For 14 crystals that contain silicon we calculated the formation energy and mean nearest-neighbour distance with PET-MAD-S 1.6, using UPET. The results are collected in the table below.

```
crystal              formation energy (eV/atom)  mean nearest-neighbour distance (Å)
ZrHfSiGe (Pmm2)                          −0.520                                2.720
ZrTiSi2 (Pmm2)                           −0.536                                2.638
TaW3Si8 (Cmmm)                           −0.319                                2.607
LaTiSi2 (Pmc2_1)                         −0.536                                2.601
ZrSi (Cmcm)                              −0.992                                2.589
V2W2Si5Ge3 (Pm)                          −0.190                                2.559
ZrTiV4Si12 (P2)                          −0.438                                2.485
SiGeSn (Pm)                               0.093                                2.476
ZrIr3Si3Ge (Pm)                          −0.616                                2.440
Si3Ge4Sn (I-42m)                          0.045                                2.438
Na2SrSiS4 (P-42_1m)                      −1.435                                2.387
Zn4SiSn3P8 (C2)                          −0.299                                2.362
HfSi2Ge3N8 (Pm)                          −0.743                                1.787
Si5SnN8 (Pm)                             −0.961                                1.749
```

Of the crystals listed, ZrHfSiGe has the largest mean nearest-neighbour distance (2.720 Å) and Si5SnN8 has the smallest mean nearest-neighbour distance (1.749 Å). The mean nearest-neighbour distance and the formation energy of these crystals do not follow each other in any clear way. Although the mean nearest-neighbour distance of TaW3Si8 (2.607 Å) almost matches that of ZrSi (2.589 Å), the formation energy does not: −0.319 eV/atom against −0.992 eV/atom.